Listed below are the lattice parameter a, density and maximum atomic spin moment of 7 crystals of space group R3c, as calculated using r2SCAN and the GPAW 26.7.0 code. The mean atomic mass listed in the table follows from the composition and requires no calculation.

| crystal | a (Å) | density (g/cm³) | mean atomic mass (u) | max. spin moment of an atom (μB) |
|---|---|---|---|---|
| InFeO3 | 5.307 | 6.327 | 43.7 | 4.1 |
| MnGeO3 | 5.152 | 5.868 | 35.1 | 4.4 |
| VFeO3 | 5.064 | 5.080 | 31.0 | 3.9 |
| VCrO3 | 5.039 | 5.009 | 30.2 | 2.8 |
| TiMnO3 | 5.188 | 4.660 | 30.2 | 4.3 |
| AlFeO3 | 4.947 | 4.643 | 26.2 | 4.1 |
| TiAlO3 | 4.981 | 4.266 | 24.6 | 0.8 |

Crystals with a larger lattice parameter a tend to have a higher mean atomic mass as well. One departure from the trend involves TiMnO3 and VFeO3: TiMnO3 has the larger lattice parameter a of the two (5.188 Å versus 5.064 Å) but the lower mean atomic mass (30.2 u versus 31.0 u). Of all entries, InFeO3 shows the largest lattice parameter a, 5.307 Å, and AlFeO3 the smallest, 4.947 Å.